# Table of maximum zone-centre phonon frequency without LO shift, elastic constant C12 and elastic constant C33: crystals of space group P3m1

For each of 9 crystals of space group P3m1, the table lists the maximum zone-centre phonon frequency without LO shift, elastic constant C12 and elastic constant C33. These are computed values, obtained with PET-OMat-S as implemented in UPET 0.3.1.

```
crystal	max. phonon at Γ, no LO shift (cm⁻¹)	C12 (GPa)	C33 (GPa)
Co3Ni2Ru	284	142	340
CoRhBiAs	240	105	162
CoAuSn2	212	69	161
Al3CuAg	320	82	144
Si5Sn3	434	36	116
Zn3TeS2	312	34	110
ZnCdSe2	195	37	91
Mg2Cd2HgTe5	257	28	57
HgPbTeS	166	22	28
```

There is a tendency for the elastic constant C33 to be higher when the elastic constant C12 is higher. The tendency does not hold for Al3CuAg and CoAuSn2. With 82 GPa against 69 GPa, Al3CuAg has the higher elastic constant C12, but with 144 GPa against 161 GPa, its elastic constant C33 is lower.

If we separate the 3 crystals that contain cobalt from the rest, their mean elastic constant C12 is 105 GPa, against 40 GPa for the rest. No crystal in the table exceeds the elastic constant C12 of Co3Ni2Ru, which is 142 GPa, and none falls below that of HgPbTeS, which is 22 GPa.